Listed below are the surface energy, work function and mean nearest-neighbour distance of 7 films that contain bismuth, each of them calculated at the r2SCAN level with VASP.

```
crystal         crystal structure   film  surface energy (J/m²)  work function (eV)  mean nearest-neighbour distance (Å)
GaNiIrBi(100)              Pmn2_1  5.9 Å                  1.122               4.547                                2.501
La2BiN(100)                P4/nmm  7.2 Å                  0.953               2.869                                2.586
InNi3Bi(11-20)              P-6m2  6.4 Å                  0.927               4.419                                2.524
Ni2BiAs(11-20)              P-6m2  7.6 Å                  0.805               4.626                                2.415
LuBi(001)               rock salt  9.2 Å                  0.562               3.735                                3.046
Al2GaBi3(010)                Imm2  6.7 Å                  0.512               4.440                                2.753
Ba2Bi(100)                 I4/mmm  7.8 Å                  0.462               2.589                                3.585
```

As a rough tendency, rather than a strict rule, the mean nearest-neighbour distance is smaller for those crystals whose work function is larger. LuBi(001) runs against this tendency: its work function of 3.735 eV is larger than that of La2BiN(100) (2.869 eV), yet its mean nearest-neighbour distance, 3.046 Å, is larger than the 2.586 Å found for La2BiN(100).